This table brings together 16 crystals of space group P4/mmm that contain iridium and reports their Poisson's ratio, elastic constant C44 and elastic constant C13, which we compute with PBEsol in the unnamed plane-wave code.

```
crystal   Poisson's ratio  C44 (GPa)  C13 (GPa)
Ag2PtIr             0.386      56.92        168
Ta2IrW              0.351      99.28        200
Al4CuIr5            0.279     142.16        178
NiIrSn4             0.341      37.70         80
NbRhIr2             0.242     246.14        229
TaCo2Ir             0.265     207.83        202
NbAl2Ir             0.327     113.24        143
NiAgIr2             0.336     121.02        212
AlIr2W              0.254     203.45        207
Al2RhIr             0.300     129.18        180
TaAlIr2             0.276     163.76        192
MnAl2Ir             0.269     138.47        151
TiIr2W              0.314     131.65        213
NbIrRu2             0.274     227.90        242
CuIr2W              0.292     178.05        231
TiTaIr2             0.326     118.09        217
```

At the top of the range in Poisson's ratio stands Ag2PtIr with 0.386. At the bottom stands NbRhIr2 with 0.242. As a rule, the crystals with the higher elastic constant C44 show the lower Poisson's ratio. Compare CuIr2W with MnAl2Ir: the elastic constant C44 of CuIr2W, 178.05 GPa, exceeds that of MnAl2Ir, 138.47 GPa, yet the Poisson's ratio of CuIr2W, 0.292, is higher than the 0.269 of MnAl2Ir. The comparison of NbIrRu2 with AlIr2W gives a further counterexample. Here NbIrRu2 has the higher elastic constant C44 (227.90 GPa against 203.45 GPa), and its Poisson's ratio nonetheless is higher (0.274 against 0.254).